### Point defects in crystals that contain germanium, calculated outward shift of the neighbours and maximum shift of a host atom

GPAW 26.7.0 calculations with PBEsol provided the outward shift of the neighbours and maximum shift of a host atom of the 10 point defects in crystals that contain germanium in the table.

| crystal | crystal structure | defect | mean outward shift of neighbours (Å) | max. shift of a host atom (Å) |
|---|---|---|---|---|
| Si4Ge3Sn | P3m1 | Si vacancy (next to 3 Ge and 1 Si), cell of 31 atoms | -0.17 | 0.3 |
| Ge3TeSeS | P3m1 | Te-on-Se antisite, cell of 24 atoms | 0.08 | 0.1 |
| GeSn2Te2Se | P3m1 | Ge-on-Te antisite (next to 3 Ge and 3 Sn), cell of 24 atoms | -0.24 | 0.3 |
| Si5Ge3 | P-43m | Si vacancy (next to 4 Si), cell of 31 atoms | -0.25 | 0.2 |
| Si2Ge3Sn | I-4m2 | Sn vacancy, cell of 29 atoms | -0.49 | 0.6 |
| GeSn3O8 | Immm | Sn vacancy (site 2 of 2), cell of 23 atoms | 0.08 | 0.2 |
| Si2Ge | Cm | Si vacancy (site 8 of 8), cell of 35 atoms | -0.21 | 0.3 |
| Si4Ge5Sn | Imm2 | Si-on-Ge antisite (site 2 of 5), cell of 30 atoms | -0.04 | 0.0 |
| Si4Ge | R3m | Si vacancy (site 2 of 8), cell of 39 atoms | -0.53 | 1.5 |
| GeC | P6_3mc | C vacancy (site 1 of 2), −2% biaxial strain in the (0001) plane, cell of 31 atoms | -0.03 | 0.1 |

The largest and smallest values of the maximum shift of a host atom are those of the Si vacancy in Si4Ge (1.5 Å) and the Si-on-Ge antisite in Si4Ge5Sn (0.0 Å). In general, the maximum shift of a host atom is smaller where the outward shift of the neighbours is larger. The Si vacancy in Si4Ge3Sn departs from this tendency: its outward shift of the neighbours is larger than that of the Si vacancy in Si5Ge3 (-0.17 Å against -0.25 Å), yet its maximum shift of a host atom is larger (0.3 Å against 0.2 Å).